Mean nearest-neighbour distance and lattice parameter c across crystals of the WC type

Here are mean nearest-neighbour distance and lattice parameter c for 11 crystals of the WC type. All values come from PBEsol calculations run in VASP.

<table>
<tr><th>crystal</th><th>mean nearest-neighbour distance (Å)</th><th>c (Å)</th></tr>
<tr><td>TiC</td><td>2.195</td><td>2.68</td></tr>
<tr><td>GaP</td><td>2.577</td><td>3.12</td></tr>
<tr><td>GeS</td><td>2.688</td><td>3.50</td></tr>
<tr><td>CoRu</td><td>2.513</td><td>4.02</td></tr>
<tr><td>CuRu</td><td>2.607</td><td>4.30</td></tr>
<tr><td>AuRu</td><td>2.760</td><td>4.60</td></tr>
<tr><td>MgBi</td><td>3.133</td><td>4.64</td></tr>
<tr><td>AgRu</td><td>2.699</td><td>4.73</td></tr>
<tr><td>AgPt</td><td>2.758</td><td>4.75</td></tr>
<tr><td>HfAl</td><td>2.979</td><td>4.84</td></tr>
<tr><td>CdPb</td><td>3.290</td><td>5.29</td></tr>
</table>

The lattice parameter c runs from 2.68 Å for TiC up to 5.29 Å for CdPb. There is a general tendency for a larger mean nearest-neighbour distance to come with a larger lattice parameter c. Compare AuRu with AgRu: mean nearest-neighbour distance is 2.760 Å and 2.699 Å, lattice parameter c is 4.60 Å and 4.73 Å. So AuRu has the larger mean nearest-neighbour distance but the smaller lattice parameter c. For GeS and AgRu the mean nearest-neighbour distance is close, 2.688 Å against 2.699 Å. The lattice parameter c is not: 3.50 Å against 4.73 Å. In the series CuRu 4.30 Å, AgRu 4.73 Å, AuRu 4.60 Å, one element moves down its group, but the lattice parameter c neither rises nor falls all the way.